Table of density of states near the Fermi level and surface energy: films that contain germanium

Here we compare 7 films that contain germanium by their density of states near the Fermi level and surface energy. The values are not measured but calculated, with PBEsol in Quantum ESPRESSO.

```
crystal            crystal structure    film  DOS within 0.2 eV of the Fermi level (states/eV per atom)  surface energy (J/m²)
Si2GeSn(010)                      Cm  10.3 Å                                                      0.406                   0.73
CaPd2Ge2(100)                 I4/mmm   8.5 Å                                                      0.539                   1.14
Si4Ge2SnC3(100)                I-4m2   6.9 Å                                                      0.224                   1.25
TiNiGe2(100)                  Pmn2_1   7.8 Å                                                      0.596                   1.30
Ni3Ge2(11-20)                  P-6m2   5.8 Å                                                      0.617                   1.50
Mn2CoIrGe2(11-20)              P-6m2   4.1 Å                                                      0.919                   1.72
TiGe2(001)                      Fddd  13.1 Å                                                      0.703                   1.76
```

The density of states near the Fermi level ranges from 0.224 states/eV per atom for Si4Ge2SnC3(100) to 0.919 states/eV per atom for Mn2CoIrGe2(11-20). There is a tendency for surface energy and density of states near the Fermi level to go together: a higher surface energy generally comes with a higher density of states near the Fermi level. An exception is Si4Ge2SnC3(100): its surface energy is higher than that of Si2GeSn(010) (1.25 J/m² against 0.73 J/m²), yet its density of states near the Fermi level is lower (0.224 states/eV per atom against 0.406 states/eV per atom).